Each row of the table is one of 6 crystals of space group P3m1, and the columns give the formation energy and mean nearest-neighbour distance. These values were obtained by calculation with AM05 in VASP.

```
crystal,formation energy (eV/atom),mean nearest-neighbour distance (Å)
AlCuAg,-0.03,2.604
Al2InSb2As,-0.11,2.634
Ga2In4Sb3As3,-0.13,2.640
AlNiCu,-0.14,2.459
Cd4TeSeS2,-0.51,2.598
Al6CoNi3,-0.56,2.411
```

Scanning the formation energy column, you will find the largest value for AlCuAg, at -0.03 eV/atom, and the smallest for Al6CoNi3, at -0.56 eV/atom. As a rough rule, crystals with a larger mean nearest-neighbour distance also tend to have a higher formation energy. Not every pair follows this rule. Ga2In4Sb3As3 has a larger mean nearest-neighbour distance than AlCuAg (2.640 Å against 2.604 Å), yet its formation energy is lower: -0.13 eV/atom against -0.03 eV/atom. For AlCuAg, the mean nearest-neighbour distance is 2.604 Å and the formation energy is -0.03 eV/atom. For Cd4TeSeS2, the mean nearest-neighbour distance is 2.598 Å, close to that of AlCuAg, but the formation energy is -0.51 eV/atom.